### Films with (001) faces: calculated work function and density of states near the Fermi level

Calculated values of work function and density of states near the Fermi level are given below for 15 films with (001) faces. All were obtained with LDA in GPAW. Prior to these calculations, the structures had been relaxed with PBEsol.

| crystal | crystal structure | film | work function (eV) | DOS within 0.2 eV of the Fermi level (states/eV per atom) |
|---|---|---|---|---|
| LiCoAs(001) | P4/nmm | 12.1 Å | 2.960 | 0.756 |
| Li2Pt3B(001) | P4_332 | 10.1 Å | 4.590 | 0.267 |
| NbC(001) | rock salt | 11.1 Å | 4.026 | 0.362 |
| Pt2Mo(001) | – | 12 Å, Pt at the surface | 5.736 | 0.849 |
| Al(001) | fcc | 18.1 Å | 4.279 | 0.394 |
| V(001) | bcc | 5.9 Å | 4.001 | 1.769 |
| Ba3AgPt2Si3(001) | – | 10 Å, Ag at the surface | 3.214 | 0.461 |
| Hf2Au(001) | – | 12 Å, Hf at the surface | 4.258 | 1.381 |
| ScAs(001) | – | 14 Å, Sc at the surface | 4.584 | 0.135 |
| Ir(001) | fcc | 15.3 Å | 5.868 | 1.072 |
| TiSi2(001) | Fddd | 10.6 Å | 3.916 | 0.564 |
| Fe(001) | fcc | 3.4 Å | 5.089 | 0.976 |
| ZrAg(001) | P4/nmm | 19.6 Å | 4.170 | 0.883 |
| Ga2Cu(001) | P4/mmm | 11.5 Å | 4.986 | 0.386 |
| Co2Cu3(001) | Immm | 6.3 Å | 4.019 | 1.369 |

For Ir(001), a work function of 5.868 eV is obtained, the largest in the table. The smallest, 2.960 eV, is obtained for LiCoAs(001). For the crystals listed, the work function shows no clear dependence on the density of states near the Fermi level.